None of the numbers in this table were measured. They are the band gap, mean nearest-neighbour distance and maximum zone-centre phonon frequency without LO shift of 9 crystals that contain phosphorus, computed with PBE in the unnamed plane-wave code. Only the mean atomic mass does not come from the calculations, since it is determined by the formula.

| crystal | structure | band gap (eV) | mean nearest-neighbour distance (Å) | mean atomic mass (u) | max. phonon at Γ, no LO shift (cm⁻¹) |
|---|---|---|---|---|---|
| GaIn2P3 | Imm2 | 0.7 | 2.4527 | 65.4 | 346.8 |
| BiPO4 | I4_1/amd | 4.4 | 1.7119 | 50.7 | 969.8 |
| BaPI | Cc | 0.2 | 2.8744 | 98.4 | 199.0 |
| BP | R-3m | 0.8 | 1.8700 | 20.9 | 830.5 |
| Na3PSe2S2 | Fmm2 | 1.6 | 2.4114 | 40.3 | 523.5 |
| LaPd2P2 | I4/mmm | 0.0 | 2.5522 | 82.7 | 371.9 |
| TaNb3P4 | Pm | 0.0 | 2.4518 | 72.9 | 423.8 |
| ZnSnP2 | P-4m2 | 0.4 | 2.4339 | 61.5 | 318.5 |
| AlP | zinc blende | 1.6 | 2.3849 | 29.0 | 426.5 |

The highest maximum zone-centre phonon frequency without LO shift belongs to BiPO4 (969.8 cm⁻¹), while BaPI has the lowest (199.0 cm⁻¹). Crystals with a larger mean nearest-neighbour distance tend to have a lower maximum zone-centre phonon frequency without LO shift. One exception is LaPd2P2. Its mean nearest-neighbour distance of 2.5522 Å is larger than the 2.4339 Å of ZnSnP2, but its maximum zone-centre phonon frequency without LO shift, at 371.9 cm⁻¹, is higher than that of ZnSnP2, at 318.5 cm⁻¹.